## Silicon-doped crystals: maximum gap near the Fermi level and change in volume per atom

Below are 9 silicon-doped crystals with their maximum gap near the Fermi level and change in volume per atom, all computed at the PBEsol level using the unnamed plane-wave code.

```
crystal     crystal structure                      defect  max. gap near the Fermi level (eV)  change in volume (%)
Ga2InP3                 I-4m2  Si-doped, cell of 30 atoms                               1.322                -2.023
Na7Al3O8                  P-1  Si-doped, cell of 36 atoms                               2.553                 1.351
CaC2                     C2/m  Si-doped, cell of 72 atoms                               0.770                 0.646
GaAlP2                  I-42d  Si-doped, cell of 32 atoms                               1.191                -0.946
Al2O3                     R3m  Si-doped, cell of 35 atoms                               3.774                 1.256
In2Ge2O7                 C2/m  Si-doped, cell of 33 atoms                               2.167                -1.888
InBiC3N6                  R3c  Si-doped, cell of 44 atoms                               1.182                -4.837
AlGa2In3P6               P31m  Si-doped, cell of 36 atoms                               1.088                -1.644
ZnSnP2                  I-42d  Si-doped, cell of 32 atoms                               0.546                 0.292
```

The largest change in volume per atom in the table belongs to Si-doped Na7Al3O8 (1.351 %), the smallest to Si-doped InBiC3N6 (-4.837 %). For these crystals, knowing the maximum gap near the Fermi level says little about the change in volume per atom. Taken as a group, the 4 crystals that contain indium have a mean change in volume per atom of -2.598 %, while the others have one of 0.520 %.